This table collects the calculated minimum direct gap and surface energy of 10 films with (11-20) faces. All values come from PBE calculations carried out in GPAW.

```json
[
  {"crystal": "GaInSb2(11-20)", "crystal structure": "R3m", "film": "11.4 Å", "minimum direct gap (eV)": 0.475, "surface energy (J/m²)": 0.38},
  {"crystal": "In3As2P(11-20)", "crystal structure": "P3m1", "film": "6.5 Å", "minimum direct gap (eV)": 0.899, "surface energy (J/m²)": 0.52},
  {"crystal": "MgO(11-20)", "crystal structure": "P6_3/mmc", "film": "8.8 Å", "minimum direct gap (eV)": 3.030, "surface energy (J/m²)": 1.14},
  {"crystal": "Cs2PdC2(11-20)", "crystal structure": "P-3m1", "film": "5.8 Å", "minimum direct gap (eV)": 1.152, "surface energy (J/m²)": 0.14},
  {"crystal": "AlCuNCl(11-20)", "crystal structure": "P3m1", "film": "4.9 Å", "minimum direct gap (eV)": 1.092, "surface energy (J/m²)": 0.91},
  {"crystal": "CaClF(11-20)", "crystal structure": "P6_3/mmc", "film": "3.9 Å", "minimum direct gap (eV)": 5.429, "surface energy (J/m²)": 0.28},
  {"crystal": "CdPbTeS(11-20)", "crystal structure": "R3m", "film": "4.3 Å", "minimum direct gap (eV)": 2.273, "surface energy (J/m²)": 0.07},
  {"crystal": "Mg2ZnCdO4(11-20)", "crystal structure": "P3m1", "film": "5.0 Å", "minimum direct gap (eV)": 1.759, "surface energy (J/m²)": 0.99},
  {"crystal": "ScCuTe2(11-20)", "crystal structure": "P3m1", "film": "6.3 Å", "minimum direct gap (eV)": 0.619, "surface energy (J/m²)": 0.43},
  {"crystal": "GaInP2(11-20)", "crystal structure": "P3m1", "film": "4.0 Å", "minimum direct gap (eV)": 2.062, "surface energy (J/m²)": 0.49}
]
```

The minimum direct gap ranges from 0.475 eV for GaInSb2(11-20) to 5.429 eV for CaClF(11-20). In this table the surface energy and the minimum direct gap show no clear relation.